Crystals of space group P4/mmm: density and volume per atom

In this section we compare 9 crystals of space group P4/mmm. With r2SCAN in the unnamed plane-wave code, we calculate their density and volume per atom, which the table lists. The column for mean atomic mass needs no calculation, since the formula alone determines it.

| crystal | density (g/cm³) | mean atomic mass (u) | volume per atom (Å³) |
|---|---|---|---|
| SrSc2TiO6 | 4.3 | 32.1 | 12.508 |
| SrSc2ZrO6 | 4.8 | 36.5 | 12.586 |
| TiCrN2 | 5.8 | 32.0 | 9.217 |
| SrSc2HfO6 | 6.0 | 45.2 | 12.525 |
| Ti2AlAuO6 | 6.3 | 41.6 | 10.990 |
| HfInN2 | 10.7 | 80.3 | 12.418 |
| WMo | 14.7 | 139.9 | 15.769 |
| AuPd | 15.5 | 151.7 | 16.281 |
| AuRh | 16.0 | 149.9 | 15.529 |

Crystals with a higher mean atomic mass tend to have a larger volume per atom as well. HfInN2 does not follow this trend. Its mean atomic mass is higher than that of SrSc2ZrO6 (80.3 u against 36.5 u), but its volume per atom is smaller (12.418 Å³ against 12.586 Å³). The same happens with Ti2AlAuO6 and SrSc2TiO6. Ti2AlAuO6 has the higher mean atomic mass, at 41.6 u compared with 32.1 u for SrSc2TiO6, but its volume per atom is smaller, at 10.990 Å³ against 12.508 Å³. Taking the 3 crystals that contain titanium as one group, we obtain a mean volume per atom of 10.905 Å³. The other crystals give 14.185 Å³. SrSc2TiO6 and TiCrN2 have nearly the same mean atomic mass (32.1 u and 32.0 u), but their volumes per atom differ clearly (12.508 Å³ and 9.217 Å³).